### Band gaps across crystals that contain tin

I ran 10 crystals that contain tin through VASP at the HSE03 level. The table gives their band gaps. The structures were relaxed first, with rev-vdW-DF2. These calculations used them as they were. I didn't calculate the mean atomic mass. It's taken from the formula of each crystal.

| crystal | mean atomic mass (u) | band gap (eV) |
|---|---|---|
| Ge3SnO4 (Pm) | 50.07 | 1.4 |
| SnPb3O4 (Imma) | 100.54 | 1.3 |
| HfSn3Se5S3 (P3m1) | 85.47 | 1.0 |
| ZrSn3Se5S3 (P3m1) | 78.20 | 1.0 |
| TiSn3Se5S3 (P3m1) | 74.59 | 0.8 |
| Sn2AsBr (Pmn2_1) | 98.06 | 0.6 |
| Pt2SnSe3S3 (P3m1) | 93.55 | 0.6 |
| HgSnS2 (P-6m2) | 95.86 | 0.5 |
| ZnGe2SnO5 (P3m1) | 45.48 | 0.0 |
| WSn3Se5S3 (P3m1) | 85.92 | 0.0 |

A similar mean atomic mass doesn't mean a similar band gap. HfSn3Se5S3 has 85.47 u and WSn3Se5S3 has 85.92 u, yet their band gaps are 1.0 eV and 0.0 eV. There is no clear trend between mean atomic mass and band gap in these crystals.